Tellurium-doped crystals compared by change in volume per atom, distance to the site's neighbours and substitution energy

Here we look at 14 tellurium-doped crystals. For each one, the change in volume per atom, distance to the site's neighbours and substitution energy were computed with MACE-MPA-0, using MACE 0.3.16, and the results are collected in the table.

```json
[
  {"crystal": "B6As", "crystal structure": "R-3m", "defect": "Te-doped, cell of 28 atoms", "change in volume (%)": 1.52, "mean distance to neighbours (Å)": 2.14, "substitution energy (eV)": 1.42},
  {"crystal": "AlN", "crystal structure": "zinc blende", "defect": "Te-doped, cell of 54 atoms", "change in volume (%)": 2.79, "mean distance to neighbours (Å)": 2.15, "substitution energy (eV)": 6.95},
  {"crystal": "In2Ge2O7", "crystal structure": "Fd-3m", "defect": "Te-doped, cell of 44 atoms", "change in volume (%)": 7.76, "mean distance to neighbours (Å)": 2.54, "substitution energy (eV)": 6.83},
  {"crystal": "NiAsSe", "crystal structure": "P2_13", "defect": "Te-doped, cell of 24 atoms", "change in volume (%)": 1.76, "mean distance to neighbours (Å)": 2.54, "substitution energy (eV)": 0.43},
  {"crystal": "Ga4SbAsP2", "crystal structure": "R3m", "defect": "Te-doped, cell of 32 atoms", "change in volume (%)": 1.86, "mean distance to neighbours (Å)": 2.69, "substitution energy (eV)": 0.26},
  {"crystal": "Al6SbAs5", "crystal structure": "P3m1", "defect": "Te-doped, cell of 48 atoms", "change in volume (%)": 0.76, "mean distance to neighbours (Å)": 2.70, "substitution energy (eV)": 0.38},
  {"crystal": "Mg2ZnCd2S5", "crystal structure": "Imm2", "defect": "Te-doped, cell of 30 atoms", "change in volume (%)": 2.68, "mean distance to neighbours (Å)": 2.76, "substitution energy (eV)": 1.12},
  {"crystal": "AlGaInSb3", "crystal structure": "Pmm2", "defect": "Te-doped, cell of 24 atoms", "change in volume (%)": -0.01, "mean distance to neighbours (Å)": 2.77, "substitution energy (eV)": -0.07},
  {"crystal": "Sc8P3I3", "crystal structure": "C2/m", "defect": "Te-doped, cell of 28 atoms", "change in volume (%)": 0.35, "mean distance to neighbours (Å)": 2.87, "substitution energy (eV)": -0.81},
  {"crystal": "GaInSb2", "crystal structure": "Cm", "defect": "Te-doped, +2% biaxial strain in the (11-20) plane, cell of 36 atoms", "change in volume (%)": 0.19, "mean distance to neighbours (Å)": 2.89, "substitution energy (eV)": -0.35},
  {"crystal": "Sr2ZnSb2", "crystal structure": "Ibam", "defect": "Te-doped, cell of 30 atoms", "change in volume (%)": 0.32, "mean distance to neighbours (Å)": 2.95, "substitution energy (eV)": -0.72},
  {"crystal": "NaBr", "crystal structure": "rock salt", "defect": "Te-doped, cell of 32 atoms", "change in volume (%)": 4.20, "mean distance to neighbours (Å)": 3.06, "substitution energy (eV)": 2.91},
  {"crystal": "RbI", "crystal structure": "rock salt", "defect": "Te-doped, cell of 32 atoms", "change in volume (%)": 0.74, "mean distance to neighbours (Å)": 3.59, "substitution energy (eV)": 1.78},
  {"crystal": "Th2BrN2Cl", "crystal structure": "P2_1/m", "defect": "Te-doped, cell of 24 atoms", "change in volume (%)": 8.28, "mean distance to neighbours (Å)": 3.77, "substitution energy (eV)": 1.45}
]
```

Of all the crystals listed, Te-doped AlN has the highest substitution energy and Te-doped Sc8P3I3 the lowest substitution energy, with 6.95 eV and −0.81 eV. A crystal with a higher substitution energy will, more often than not, also have a larger change in volume per atom.

The trend breaks for Te-doped RbI and Te-doped Ga4SbAsP2: Te-doped RbI has a higher substitution energy (1.78 eV, against 0.26 eV for Te-doped Ga4SbAsP2), but the change in volume per atom of Te-doped RbI is smaller, at 0.74 % against 1.86 %. A mean substitution energy of −0.10 eV for the 5 crystals that contain antimony stands against 2.45 eV for all the others. For Te-doped AlN, the substitution energy is 6.95 eV and the change in volume per atom is 2.79 %. For Te-doped In2Ge2O7, the substitution energy is 6.83 eV, close to that of Te-doped AlN, but the change in volume per atom is 7.76 %. Each defect is neutral, and its energy is for atoms exchanged with the pure elements.